### The formation energies of crystals of space group Pmma that contain tin

For 18 crystals of space group Pmma that contain tin, the formation energies were calculated with PBEsol, using GPAW. The results are collected in the table that follows. The mean atomic mass in the table is not a result of the calculations. It follows directly from the chemical formula.

\begin{tabular}{lrr}
\hline
crystal & mean atomic mass (u) & formation energy (eV/atom) \\
\hline
CaSnO2 & 47.7 & -2.05 \\
ZnCdSnO4 & 51.5 & -1.47 \\
Ni3AuSn4 & 106.0 & -0.27 \\
NiAu3Sn4 & 140.6 & -0.22 \\
NiCuSn2 & 89.9 & -0.20 \\
CoAuSn2 & 123.3 & -0.17 \\
CuAu3Sn4 & 141.2 & -0.17 \\
AgAu3Sn4 & 146.7 & -0.17 \\
CuAuSn2 & 124.5 & -0.12 \\
AgAuSn2 & 135.6 & -0.12 \\
Cu3AuSn4 & 107.8 & -0.09 \\
Ag3AuSn4 & 124.4 & -0.06 \\
CuAgSn2 & 102.2 & -0.02 \\
GeSn & 95.7 & 0.06 \\
InCuSn2 & 103.9 & 0.06 \\
Si4GeSn & 50.6 & 0.09 \\
Si3Sn & 50.7 & 0.09 \\
SiSn & 73.4 & 0.14 \\
\hline
\end{tabular}

In this table, the formation energy and the mean atomic mass show no clear relation to each other.